Work function, maximum atomic spin moment and density of states near the Fermi level for a set of films with (11-20) faces

SIESTA 5.4.2 calculations at the WC level gave the work function, maximum atomic spin moment and density of states near the Fermi level of 7 films with (11-20) faces shown in the table. Structural relaxation had been carried out beforehand with PBEsol.

| crystal | crystal structure | film | work function (eV) | max. spin moment of an atom (μB) | DOS within 0.2 eV of the Fermi level (states/eV per atom) |
|---|---|---|---|---|---|
| CoAg(11-20) | WC type | 5.3 Å | 4.178 | 1.82 | 1.06 |
| CoCu(11-20) | WC type | 6.1 Å | 4.413 | 1.86 | 1.12 |
| FePt(11-20) | R-3m | 8.1 Å | 4.635 | 3.17 | 0.88 |
| CrPtTe2(11-20) | P-3m1 | 8.3 Å | 4.589 | 3.52 | 0.74 |
| Mn2BiAs(11-20) | P-6m2 | 5.7 Å | 4.219 | 3.57 | 0.62 |
| CrCdSe2(11-20) | R3m | 6.2 Å | 4.581 | 4.13 | 0.38 |
| MnZnO2(11-20) | P-6m2 | 7.1 Å | 3.189 | 4.61 | 0.14 |

With 4.61 μB, MnZnO2(11-20) has the largest maximum atomic spin moment in the table, while CoAg(11-20) has the smallest, 1.82 μB. A higher density of states near the Fermi level usually goes together with a smaller maximum atomic spin moment in this table. This does not hold for CoCu(11-20) and CoAg(11-20): CoCu(11-20) has the higher density of states near the Fermi level of the two, 1.12 states/eV per atom compared with 1.06 states/eV per atom, while its maximum atomic spin moment of 1.86 μB is larger than the 1.82 μB of CoAg(11-20).